We calculated change in volume per atom and density of states near the Fermi level for 7 point defects in crystals that contain platinum with SG4. VASP was used for all runs. The results are listed below.

```
crystal	crystal structure	defect	change in volume (%)	DOS within 0.4 eV of the Fermi level (states/eV per atom)
Pt2Si	P-62m	8.33% Ni	-1.5	0.23
Cu3Pt	Cu3Au type	Ag-doped, cell of 32 atoms	0.4	0.41
CuPt	R-3m	Au-doped, cell of 32 atoms	0.5	0.50
InPt7	Fm-3m	Ga-doped, cell of 64 atoms	-0.5	1.15
In2Pt	antifluorite	25% Sn	6.5	0.32
V3Pt	Pm-3n	W-doped, cell of 32 atoms	0.7	1.23
Ti2PdPt9	P4/mmm	Cu-doped, cell of 24 atoms	-0.8	0.71
```

W-doped V3Pt and Pt2Si with 8.33% Ni mark the two ends of the density of states near the Fermi level range. The value is 1.23 states/eV per atom for W-doped V3Pt and 0.23 states/eV per atom for Pt2Si with 8.33% Ni. For these crystals, the density of states near the Fermi level and the change in volume per atom appear unrelated.